Computed density and volume per atom for a set of crystals of space group R3m

What follows is a table of density and volume per atom for 13 crystals of space group R3m, computed with VASP at the PBE level. The mean atomic mass is included for reference and comes from the formula, not from the calculations.

```
crystal,density (g/cm³),volume per atom (Å³),mean atomic mass (u)
Mg3ZnO4,4.3,9.826,25.29
Sc2AlGaN4,4.9,10.336,30.33
ZrNbPb2O6,8.1,14.316,69.45
Li4Ga2CdPd,5.1,15.587,48.25
SiGe5C2,4.9,17.551,51.91
HfSi2GeO8,2.8,21.183,36.27
Al5As2P3,2.9,21.896,37.77
Ga5In2P7,4.2,22.410,56.79
KNa2Au3Sb2,6.6,28.870,114.94
K2RuBr3Cl3,3.2,29.914,58.37
Ga2In3Sb3As2,5.3,31.361,99.90
Ga5Bi2Sb3,6.0,31.395,113.19
In5Sb4N,5.5,32.292,107.51
```

Across the table, crystals with a higher mean atomic mass tend to have a higher density as well, although the trend is not strict. An example that runs the other way is K2RuBr3Cl3, whose mean atomic mass of 58.37 u is higher than the 30.33 u of Sc2AlGaN4, while its density, 3.2 g/cm³, is lower than the 4.9 g/cm³ found for Sc2AlGaN4. Although the atoms of K2RuBr3Cl3 are heavier on average than those of Sc2AlGaN4, K2RuBr3Cl3 has the lower density. Density is the mean atomic mass divided by the volume per atom, and the volume per atom of K2RuBr3Cl3, 29.914 Å³, is larger than the 10.336 Å³ of Sc2AlGaN4, which is enough to explain the result. Of all entries, ZrNbPb2O6 has the highest density, at 8.1 g/cm³, while HfSi2GeO8 has the lowest density, at 2.8 g/cm³.